This table covers 10 point defects in crystals that contain titanium. For each crystal it gives the maximum atomic spin moment and maximum gap near the Fermi level. The values come from calculations with PBEsol, run in VASP.

```
crystal,crystal structure,defect,max. spin moment of an atom (μB),max. gap near the Fermi level (eV)
TiNi4SiO8,F-43m,"Ga-doped, cell of 28 atoms",1.47,0.8
TiO2,I4_1/amd,"25% V, +0.75% biaxial strain in the (001) plane",0.85,1.6
Mg2Ti3O8,P6_3mc,"Mg vacancy (4-fold site), cell of 25 atoms",0.52,2.0
Ba2HfTiO6,Pmm2,8.33% N,0.49,1.3
MgZrTiO5,Amm2,5% N,0.47,1.9
BaTiO3,R3m,4.76% N,0.47,1.1
SrTiO3,P4/mmm,"5.56% N, +1% biaxial strain in the (001) plane",0.42,1.1
Sr2TiO4,I4/mmm,"Bi-doped, cell of 35 atoms",0.21,1.5
Sr3HfTi2O9,Cmmm,"Bi-doped, cell of 30 atoms",0.20,1.2
Hf2TiO6,C222,12.5% Ag,0.17,2.1
```

In this table, the maximum gap near the Fermi level and the maximum atomic spin moment show no clear relation. Among these crystals, the maximum atomic spin moment is largest for Ga-doped TiNi4SiO8 (1.47 μB). It is smallest for Hf2TiO6 with 12.5% Ag (0.17 μB). The 3 crystals that contain strontium have a mean maximum atomic spin moment of 0.28 μB. The remaining crystals have a mean of 0.63 μB.